## Crystals of space group P4/mmm: calculated mean nearest-neighbour distance and formation energy

The table lists the mean nearest-neighbour distance and formation energy of 9 crystals of space group P4/mmm, calculated at the PBE level with SIESTA 5.4.2. The mean atomic mass listed in the table is derived from the composition rather than from the calculations.

| crystal | mean nearest-neighbour distance (Å) | mean atomic mass (u) | formation energy (eV/atom) |
|---|---|---|---|
| W2MoO9 | 1.916 | 50.64 | -2.076 |
| Sr2TaAlO6 | 2.103 | 47.92 | -3.218 |
| Sc2BiBrO4 | 2.201 | 55.35 | -2.471 |
| TaAlCo2 | 2.533 | 81.45 | -0.377 |
| Cd2SO | 2.552 | 68.22 | -0.679 |
| MgVPCl | 2.577 | 35.42 | -0.546 |
| Al2CuPt | 2.651 | 78.15 | -0.607 |
| Ta2CoRu | 2.693 | 130.48 | -0.208 |
| La6ZnSnC2 | 2.822 | 104.16 | -0.283 |

Of all entries, La6ZnSnC2 shows the largest mean nearest-neighbour distance, 2.822 Å, whereas the mean nearest-neighbour distance of W2MoO9, 1.916 Å, is the smallest. Crystals with a higher formation energy tend to have a larger mean nearest-neighbour distance. A counterexample is given by TaAlCo2 and Al2CuPt. With a formation energy of -0.377 eV/atom, TaAlCo2 exceeds Al2CuPt (-0.607 eV/atom) in this respect, but its mean nearest-neighbour distance, 2.533 Å, is smaller than the 2.651 Å found for Al2CuPt. Whether all of these crystals can actually be made is not determined by calculations of this type, and some exist only in theory.